For 11 films with (100) faces that contain selenium, the mean nearest-neighbour distance, surface energy and minimum direct gap were calculated with PBEsol, using VASP, and are listed below.

```
crystal,crystal structure,film,mean nearest-neighbour distance (Å),surface energy (J/m²),minimum direct gap (eV)
Te5Se(100),C2,17.6 Å,2.762,0.52,0.560
SnPb2Te2Se(100),Imm2,4.4 Å,2.863,0.25,0.763
LaBiSe2O(100),P4/nmm,4.1 Å,2.486,0.41,1.047
LiBiTeSe(100),Pmn2_1,4.5 Å,2.751,0.19,1.218
In2SeS(100),Pmn2_1,4.0 Å,2.585,0.17,1.376
Cd5TeSe2S2(100),Imm2,8.6 Å,2.548,0.32,1.498
Zn6TeSe3S2(100),C2,17.9 Å,2.362,0.46,1.522
Pb2SeS(100),P4/nmm,4.2 Å,2.757,0.25,1.764
MgZn2Te2Se(100),Imm2,6.4 Å,2.530,0.36,1.935
MgZn3CdSe5(100),Imm2,4.1 Å,2.406,0.34,2.181
Mg3Se2S(100),I-4m2,4.1 Å,2.427,0.46,3.148
```

The minimum direct gap is largest for Mg3Se2S(100), at 3.148 eV, and smallest for Te5Se(100), at 0.560 eV. In most cases, a larger mean nearest-neighbour distance goes with a smaller minimum direct gap. Compared with LaBiSe2O(100), Pb2SeS(100) has a larger mean nearest-neighbour distance (2.757 Å against 2.486 Å) but a minimum direct gap that is larger (1.764 eV against 1.047 eV). This pair runs against the tendency.